# Computed surface energy and mean nearest-neighbour distance of films that contain silver

Listed are 10 films that contain silver with their surface energy and mean nearest-neighbour distance, all calculated with PET-OMat-S as implemented in UPET.

| crystal | crystal structure | film | surface energy (J/m²) | mean nearest-neighbour distance (Å) |
|---|---|---|---|---|
| GaAgTe2(110) | I-42d | 11.1 Å | 0.215 | 2.664 |
| Al2NiAg(010) | C2/m | 7.1 Å | 1.228 | 2.532 |
| AgP2(001) | P2_1/c | 18.1 Å | 0.850 | 2.288 |
| AgInTe2(100) | P-42_1m | 11.0 Å | 0.113 | 2.750 |
| CuAg3Sn2(010) | Immm | 4.2 Å | 0.645 | 2.691 |
| AgMo4(010) | Fmmm | 4.4 Å | 1.992 | 2.581 |
| LiAg2(0001) | P-3m1 | 20.4 Å | 0.533 | 2.757 |
| AgPd3(100) | I4/mmm | 5.8 Å | 1.367 | 2.774 |
| CuAg(001) | P4/nmm | 7.2 Å | 0.869 | 2.619 |
| Ag3Pt(111) | Cu3Au type | 6.9 Å | 0.939 | 2.846 |

The mean nearest-neighbour distance of Ag3Pt(111), 2.846 Å, is the largest mean nearest-neighbour distance listed, while that of AgP2(001), 2.288 Å, is the smallest mean nearest-neighbour distance. No clear link between surface energy and mean nearest-neighbour distance appears among these crystals.